# Crystals of space group P4/mmm: formation energy, density, volume per atom and density of states near the Fermi level

We worked through 11 crystals of space group P4/mmm in VASP, computing the formation energy, density, volume per atom and density of states near the Fermi level of each with PBE, and the results went into the table below.

| crystal | formation energy (eV/atom) | density (g/cm³) | volume per atom (Å³) | DOS within 0.2 eV of the Fermi level (states/eV per atom) |
|---|---|---|---|---|
| Ba2NbPO6 | -2.371 | 5.89 | 13.94 | 0.063 |
| TiZnBi2O6 | -1.562 | 8.41 | 12.39 | 0.065 |
| Cs2AlCuBr6 | -1.236 | 4.34 | 31.98 | 0.118 |
| Fe2SnPbO6 | -1.091 | 7.71 | 11.50 | 0.404 |
| LiHgO | -0.870 | 8.89 | 13.91 | 0.212 |
| LaPd2As2 | -0.869 | 8.26 | 20.18 | 0.385 |
| Zn3SnTe4 | -0.169 | 6.51 | 26.31 | 0.323 |
| BaIn4Si3 | 0.020 | 5.35 | 26.41 | 0.469 |
| CuPbTe2 | 0.055 | 7.61 | 28.69 | 0.685 |
| CoMo3 | 0.161 | 9.80 | 14.69 | 1.133 |
| Mo2SiN | 0.506 | 7.44 | 13.05 | 0.951 |

For density of states near the Fermi level, the range ran from 0.063 states/eV per atom for Ba2NbPO6 up to 1.133 states/eV per atom for CoMo3. On the whole, formation energy and density of states near the Fermi level moved together here. Where the formation energy was higher, the density of states near the Fermi level was mostly higher.

An exception we marked was Zn3SnTe4. Its formation energy of -0.169 eV/atom was higher than the -1.091 eV/atom of Fe2SnPbO6, but its density of states near the Fermi level of 0.323 states/eV per atom came out lower than the 0.404 states/eV per atom of Fe2SnPbO6. We grouped together the 4 crystals that contain oxygen. Their density of states near the Fermi level averaged 0.186 states/eV per atom, while the other crystals averaged 0.581 states/eV per atom.

As a rule, PBE gives slightly too large volumes and therefore slightly too low densities.